## Lattice parameter a, Fermi velocity and density of states near the Fermi level for crystals with the fcc structure

For 7 crystals with the fcc structure, the lattice parameter a, Fermi velocity and density of states near the Fermi level were calculated in the unnamed code with PBEsol. The results are tabulated here.

| crystal | a (Å) | mean Fermi velocity (×10⁵ m/s) | DOS within 0.2 eV of the Fermi level (states/eV per atom) |
|---|---|---|---|
| Al | 4.01 | 14.91 | 0.38 |
| Pd | 3.88 | 2.98 | 2.20 |
| Pt | 3.92 | 4.37 | 1.77 |
| Ag | 4.05 | 14.12 | 0.26 |
| Nb | 4.17 | 5.00 | 1.51 |
| Co | 3.47 | 3.77 | 1.13 |
| Ir | 3.83 | 8.01 | 0.90 |

The highest Fermi velocity belongs to Al, at 14.91 ×10⁵ m/s. The lowest Fermi velocity belongs to Pd, at 2.98 ×10⁵ m/s. Where the Fermi velocity is higher, the density of states near the Fermi level is usually lower. One case against the trend: for Al the Fermi velocity is 14.91 ×10⁵ m/s and the density of states near the Fermi level is 0.38 states/eV per atom, for Ag the Fermi velocity is 14.12 ×10⁵ m/s and the density of states near the Fermi level is 0.26 states/eV per atom. The higher Fermi velocity here comes with the higher density of states near the Fermi level.